# A table of band gaps for crystals that contain oxygen

Using FLEUR with PBEsol, the band gaps were calculated for 10 crystals that contain oxygen. The table below shows what came out. These calculations did not relax the structures themselves. The structures had already been relaxed with LDA. The column with the mean atomic mass is different from the others, because it depends only on the formula and not on any calculation.

```
crystal             band gap (eV)  mean atomic mass (u)
BaZr2PbO6 (P4/mmm)           3.40                    62
La2ScGaO6 (P4/mmm)           2.84                    49
HfSnO4 (Cmmm)                2.49                    60
HfTi3O8 (P2/m)               2.06                    38
MgZnO2 (Imma)                1.98                    30
GeO2 (rutile)                1.87                    35
HfSiO4 (Cmmm)                1.86                    45
HfGeO4 (Cmmm)                1.72                    53
NbAlO4 (Cmmm)                1.44                    31
TiSiO4 (Cmmm)                1.08                    23
```

In this table, a larger band gap mostly comes with a higher mean atomic mass. We should read this as a tendency, since not every pair of crystals follows it. HfTi3O8 does not follow this pattern. Its band gap of 2.06 eV is larger than the 1.72 eV of HfGeO4, yet its mean atomic mass, 38 u, is lower than that of HfGeO4 (53 u). Consider the series HfSiO4 1.86 eV, HfGeO4 1.72 eV, HfSnO4 2.49 eV. Only one element changes here, each time to the next one down the same group. The band gap does not move steadily in one direction along the series.